Debye temperature and mean nearest-neighbour distance of crystals that contain barium

Listed below are 9 crystals that contain barium together with their Debye temperature and mean nearest-neighbour distance. These values were obtained from calculations with LDA performed in GPAW.

```
crystal	structure	elastic Debye temperature (K)	mean nearest-neighbour distance (Å)
BaNaAs	P-6m2	192.5	3.01
BaMg2Sb2	P-3m1	256.6	2.97
BaAgAs	P6_3/mmc	253.0	2.88
BaSr3Li4P4	C2/m	389.5	2.72
BaPbO3	cubic perovskite	391.4	2.29
BaSnO3	cubic perovskite	520.1	2.21
BaTaNO2	P4/mmm	547.5	2.19
Ba2TiSnO6	Fm-3m	566.8	2.14
BaSrNbAlO6	F-43m	631.4	2.09
```

Among these crystals, BaSrNbAlO6 had the smallest mean nearest-neighbour distance (2.09 Å) and BaNaAs the largest (3.01 Å). Crystals with a higher Debye temperature generally had a smaller mean nearest-neighbour distance. A comparison of BaMg2Sb2 and BaAgAs gave a contrary result: BaMg2Sb2 had a higher Debye temperature (256.6 K, against 253.0 K for BaAgAs), but its mean nearest-neighbour distance was larger (2.97 Å, against 2.88 Å). The calculations themselves did not show that all the crystals were attainable, and some were known only as theoretical structures.